I calculated the formation energy, transverse speed of sound and mean nearest-neighbour distance of 7 crystals that contain antimony with PET-OMat-S+D3(BJ), running UPET 0.3.1, and set out the values in the table below. Unlike the other columns, the mean atomic mass requires no calculation of the kind described here, since it is fixed by the formula.

```
crystal,formation energy (eV/atom),transverse speed of sound (km/s),mean nearest-neighbour distance (Å),mean atomic mass (u)
Al3SbAs2 (C222),-0.27,3.0,2.4987,58.76
Al2SbAs (P3m1),-0.19,2.8,2.5171,62.66
Ga2SbAs (P3m1),-0.15,2.4,2.5292,84.03
InAlSb2 (P-4m2),-0.03,2.1,2.7167,96.33
Sb2TeSe2 (C2/m),-0.24,1.7,2.8692,105.81
In2SbAs (P3m1),-0.08,1.8,2.7057,106.58
BiSb7Te12 (R3m),-0.14,1.5,3.0249,129.62
```

I find that mean atomic mass and transverse speed of sound tend to move in opposite directions: where the mean atomic mass is higher, the transverse speed of sound is usually lower. Consider In2SbAs and Sb2TeSe2. The mean atomic mass is 106.58 u for In2SbAs and 105.81 u for Sb2TeSe2, so In2SbAs has the higher mean atomic mass. Its transverse speed of sound, however, is higher: 1.8 km/s, as against 1.7 km/s. If I take only the 3 crystals that contain aluminium, the mean transverse speed of sound comes to 2.6 km/s. The remaining crystals give a mean of 1.9 km/s. Along Al2SbAs 2.8 km/s, Ga2SbAs 2.4 km/s, In2SbAs 1.8 km/s, with one element replaced by the next one down its group each time, the transverse speed of sound decreases without interruption.